Below are the substitution energy, maximum gap near the Fermi level and change in volume per atom of 9 point defects in crystals that contain yttrium, as calculated using PBEsol in VASP.

| crystal | crystal structure | defect | substitution energy (eV) | max. gap near the Fermi level (eV) | change in volume (%) |
|---|---|---|---|---|---|
| LaYAl2O6 | R32 | Pb-doped, cell of 40 atoms | 8.87 | 2.04 | 6.0 |
| YVO4 | I4_1/amd | Sn-doped, cell of 36 atoms | 6.83 | 2.97 | 2.5 |
| YSc3O6 | R3 | Sn-doped, cell of 40 atoms | 6.55 | 2.90 | 1.8 |
| Y2O3 | R-3c | La-doped, cell of 30 atoms | 0.56 | 4.21 | 1.5 |
| YSb | zinc blende | La-doped, cell of 32 atoms | −0.10 | 1.30 | 0.8 |
| YScO3 | R32 | N-doped, cell of 30 atoms | 5.50 | 2.95 | 0.7 |
| LuYTa2O8 | C2 | Nb-doped, cell of 24 atoms | 0.40 | 3.65 | −0.1 |
| Y2CoAgSb2 | R3m | Pt-doped, cell of 24 atoms | −1.40 | 0.48 | −0.4 |
| YAlN2 | R-3m | Zn-doped, cell of 28 atoms | 4.01 | 1.04 | −2.5 |

A higher substitution energy tends to go with a larger change in volume per atom, although not in every case. This does not hold for every pair. Zn-doped YAlN2 has the higher substitution energy (4.01 eV against −0.10 eV for La-doped YSb), yet its change in volume per atom is smaller: −2.5 % against 0.8 %. Another departure from the trend is seen with N-doped YScO3 and La-doped Y2O3. The substitution energy of N-doped YScO3 is higher than that of La-doped Y2O3 (5.50 eV against 0.56 eV), but the change in volume per atom of N-doped YScO3 is smaller, at 0.7 % compared with 1.5 %. The change in volume per atom ranges from −2.5 % for Zn-doped YAlN2 to 6.0 % for Pb-doped LaYAl2O6.

All defects are taken as neutral. Energies refer to exchange of atoms with the pure elements.